Films that contain bromine: band gap, mean nearest-neighbour distance and electron affinity

For 10 films that contain bromine, band gap, mean nearest-neighbour distance and electron affinity were calculated with PBEsol, using GPAW. The results are collected below.

| crystal | crystal structure | film | band gap (eV) | mean nearest-neighbour distance (Å) | electron affinity (eV) |
|---|---|---|---|---|---|
| Ba2BrCl3(001) | – | 9 Å, Br at the surface | 5.06 | 3.0448 | 1.8 |
| RbK2Br3(001) | – | 10 Å, K at the surface | 4.22 | 3.3163 | 1.8 |
| SrBrF(100) | P4/nmm | 6.3 Å | 3.87 | 2.6573 | 1.6 |
| NaBr(110) | rock salt | 16.7 Å | 3.65 | 2.9114 | 2.3 |
| Tl2BrCl(11-20) | R-3m | 4.5 Å | 3.55 | 2.9364 | 2.3 |
| LiAg2Br3(010) | Cmmm | 8.4 Å | 0.83 | 2.7552 | 4.1 |
| Rb2CuBr2Cl2(001) | Cmce | 7.1 Å | 0.47 | 2.5850 | 5.4 |
| Si3GeBr(010) | – | 13 Å, H-capped, Br at the surface | 0.37 | 2.3220 | 4.9 |
| Si2Ge2Br(010) | – | 13 Å, H-capped, Br at the surface | 0.22 | 2.3325 | 5.0 |
| Ge4Br(111) | – | 13 Å, H-capped, Br at the surface | 0.19 | 2.4020 | 5.2 |

The largest mean nearest-neighbour distance belongs to RbK2Br3(001) with 3.3163 Å, the smallest mean nearest-neighbour distance to Si3GeBr(010) with 2.3220 Å. Most crystals with a larger band gap also have a larger mean nearest-neighbour distance, with some exceptions. Compare SrBrF(100) and Tl2BrCl(11-20). With 3.87 eV, the band gap of SrBrF(100) is larger than the 3.55 eV of Tl2BrCl(11-20), yet its mean nearest-neighbour distance, 2.6573 Å, is smaller than 2.9364 Å. The tendency likewise fails for Si3GeBr(010) and Ge4Br(111). With 0.37 eV against 0.19 eV, Si3GeBr(010) has the larger band gap, while its mean nearest-neighbour distance (2.3220 Å) is smaller than that of Ge4Br(111) (2.4020 Å).